## Table of band gaps for crystals of space group P-6m2

This entry collects band gaps for 9 crystals of space group P-6m2. The values come from LDA calculations carried out in PySCF. Structural relaxation was carried out separately, with r2SCAN, before these values were calculated. The mean atomic mass is not a calculated result but follows directly from the formula.

```
crystal	band gap (eV)	mean atomic mass (u)
Ca2TeSe	2.09	71.68
LaYO3	1.43	55.16
Cs6CuAgO2	1.22	100.09
Al2CuAgO4	1.07	36.17
Ba2TlPCl2	0.53	96.82
La2HfTe2N2	0.00	105.65
La2HfS2N2	0.00	78.35
Pd8SiPb3	0.00	125.09
Ba2CuAuAs2	0.00	114.17
```

As a rule, though not always, a higher mean atomic mass comes with a smaller band gap. Ca2TeSe does not follow this pattern: its mean atomic mass is higher than that of Al2CuAgO4 (71.68 u against 36.17 u), yet its band gap is larger (2.09 eV against 1.07 eV). Among the 3 crystals that contain oxygen, the band gap averages 1.24 eV. Among the remaining crystals it averages 0.44 eV.